**Computed defect formation energy, outward shift of the neighbours and maximum shift of a host atom for point defects in crystals that contain hafnium**

We calculated the defect formation energy, outward shift of the neighbours and maximum shift of a host atom of 12 point defects in crystals that contain hafnium with SevenNet-0 as implemented in SevenNet, and the table that follows reports the values obtained.

| crystal | crystal structure | defect | defect formation energy (eV) | mean outward shift of neighbours (Å) | max. shift of a host atom (Å) |
|---|---|---|---|---|---|
| HfSi4GeN8 | I-4 | Si vacancy, cell of 27 atoms | 9.71 | 0.187 | 0.64 |
| ZrHfO4 | P-4m2 | Hf vacancy, cell of 23 atoms | 15.77 | 0.429 | 0.44 |
| HfTi3O8 | Cmmm | O vacancy (site 3 of 3), cell of 23 atoms | 4.23 | 0.309 | 0.38 |
| ZrHfTi2Si8 | Pm | Si vacancy (site 8 of 8), cell of 23 atoms | 1.35 | 0.016 | 0.24 |
| Hf2CO | R-3m | Hf vacancy, cell of 27 atoms | 1.73 | 0.151 | 0.22 |
| Zr3HfO8 | Amm2 | O vacancy (site 1 of 6), cell of 23 atoms | 6.27 | 0.072 | 0.20 |
| HfTiCo2Sb2 | R3m | Co-on-Hf antisite, cell of 24 atoms | 2.57 | 0.035 | 0.12 |
| ZrHf3C2N2 | P4mm | Hf vacancy (site 3 of 3), cell of 31 atoms | 3.69 | 0.107 | 0.11 |
| Hf2TaNbC4 | P2/m | Ta vacancy, cell of 31 atoms | 5.05 | 0.072 | 0.09 |
| HfTaSi | Pnma | Hf vacancy, cell of 23 atoms | 3.42 | -0.027 | 0.09 |
| Hf2Ta3NbC6 | Pm | Hf vacancy (site 2 of 2), cell of 23 atoms | 5.12 | 0.069 | 0.07 |
| ZrHfW4 | F-43m | W-on-Zr antisite, cell of 24 atoms | 1.36 | -0.045 | 0.05 |

At the upper end of the maximum shift of a host atom values stands the Si vacancy in HfSi4GeN8 with 0.64 Å, and at the lower end stands the W-on-Zr antisite in ZrHfW4 with 0.05 Å. Crystals with a larger outward shift of the neighbours tend to have a larger maximum shift of a host atom as well, although the trend is not strict. Not all crystals follow the trend, as the Hf vacancy in ZrHf3C2N2 and the Si vacancy in ZrHfTi2Si8 show. The outward shift of the neighbours is larger for the Hf vacancy in ZrHf3C2N2 (0.107 Å versus 0.016 Å), but the maximum shift of a host atom of the Hf vacancy in ZrHf3C2N2, 0.11 Å, is smaller than that of the Si vacancy in ZrHfTi2Si8, 0.24 Å. For the 3 crystals that contain tantalum, the mean maximum shift of a host atom is 0.08 Å, and for all other crystals in the table it is 0.27 Å.